Project table of crystals of space group P6/mmm with c/a ratio and density

For this entry we calculated the c/a ratio and density of 12 crystals of space group P6/mmm, using PBEsol as implemented in the unnamed plane-wave code. Keep in mind that the mean atomic mass is fixed by the formula and is not an output of the calculations.

```
crystal   c/a  density (g/cm³)  mean atomic mass (u)
MgB2     1.14             2.68                 15.31
Rb3Bi    1.10             2.86                116.35
TiB2     1.06             4.59                 23.16
ZrB2     1.11             6.20                 37.61
YGa2     0.97             6.26                 76.12
YRu3Si2  0.66             7.89                 74.71
YCo5     0.81             8.06                 63.93
CoSn     0.80             9.00                 88.82
LaRh3B2  0.57             9.72                 78.21
HfB2     1.10            11.38                 66.70
RhPb     0.78            12.52                155.06
TaN      0.56            14.26                 97.48
```

Of all the entries, MgB2 has the largest c/a ratio, at 1.14, and TaN has the smallest, at 0.56. Crystals with a higher density tend to have a smaller c/a ratio, though this is a tendency and not a strict rule. An exception to watch for is HfB2. Its density of 11.38 g/cm³ is above the 7.89 g/cm³ of YRu3Si2, and still its c/a ratio (1.10) is larger than that of YRu3Si2 (0.66). For TiB2 1.06, ZrB2 1.11, HfB2 1.10, where one element steps down its group, the c/a ratio follows no single direction.